**Data set of point defects in crystals that contain aluminium: change in volume per atom and maximum atomic spin moment**

The change in volume per atom and maximum atomic spin moment listed here for 9 point defects in crystals that contain aluminium are calculated values. We obtained them with PBE in the unnamed plane-wave code.

| crystal | crystal structure | defect | change in volume (%) | max. spin moment of an atom (μB) |
|---|---|---|---|---|
| MnAlO3 | P-1 | Zn-doped, cell of 30 atoms | −1.09 | 3.12 |
| ScAlN2 | P3m1 | Ge-doped, cell of 36 atoms | 4.41 | 0.18 |
| V2AlO4 | I4_1/amd | Fe-doped, cell of 28 atoms | 0.13 | 3.25 |
| Zn2Al3InO8 | Cm | Au-doped, cell of 28 atoms | 2.03 | 0.25 |
| ScAlO3 | R32 | N-doped, cell of 40 atoms | 0.58 | 0.55 |
| AlGa2B2N5 | Imm2 | C-doped, cell of 50 atoms | 0.63 | 0.27 |
| Al4Co3Ni | Im-3m | B-doped, cell of 32 atoms | −0.87 | 0.31 |
| GaAlN2 | P3m1 | Fe-doped, cell of 32 atoms | 0.13 | 3.44 |
| AlCu | C2/m | Fe-doped, cell of 30 atoms | −0.59 | 2.47 |

Across the table, a larger maximum atomic spin moment tends to go with a smaller change in volume per atom. Compare Fe-doped V2AlO4 with B-doped Al4Co3Ni. Although Fe-doped V2AlO4 has the larger maximum atomic spin moment (3.25 μB, against 0.31 μB), its change in volume per atom of 0.13 % is larger than the −0.87 % of B-doped Al4Co3Ni.